The elastic constant C11, mean nearest-neighbour distance and Young's modulus of crystals that contain oxygen

For this exercise, the elastic constant C11, mean nearest-neighbour distance and Young's modulus of 10 crystals that contain oxygen were calculated with HSE06, using the unnamed plane-wave code, and collected in the table below. The calculations said nothing about whether every one of these crystals can be synthesised. Some are known only as predictions.

| crystal | structure | C11 (GPa) | mean nearest-neighbour distance (Å) | Young's modulus (GPa) |
|---|---|---|---|---|
| CaGeO3 | cubic perovskite | 361 | 2.0200 | 332 |
| YAlCO | P6_3mc | 310 | 1.9955 | 270 |
| SrYFe2O5 | P4/mmm | 301 | 2.1045 | 188 |
| Ti2N2O | I4/mmm | 242 | 1.8764 | 145 |
| CuScO2 | R-3m | 228 | 1.9033 | 135 |
| SrO | NiAs type | 157 | 2.5667 | 122 |
| Ba2AgSbO6 | I4/m | 222 | 2.1412 | 111 |
| Zn2SeO | P-4m2 | 158 | 2.1842 | 91 |
| SiO2 | I-42d | 94 | 1.6100 | 69 |
| GeO2 | I-42d | 66 | 1.7402 | 50 |

In this table, the Young's modulus and the mean nearest-neighbour distance showed no clear relation to each other. Reading down the column, we found the largest mean nearest-neighbour distance for SrO (2.5667 Å) and the smallest mean nearest-neighbour distance for SiO2 (1.6100 Å).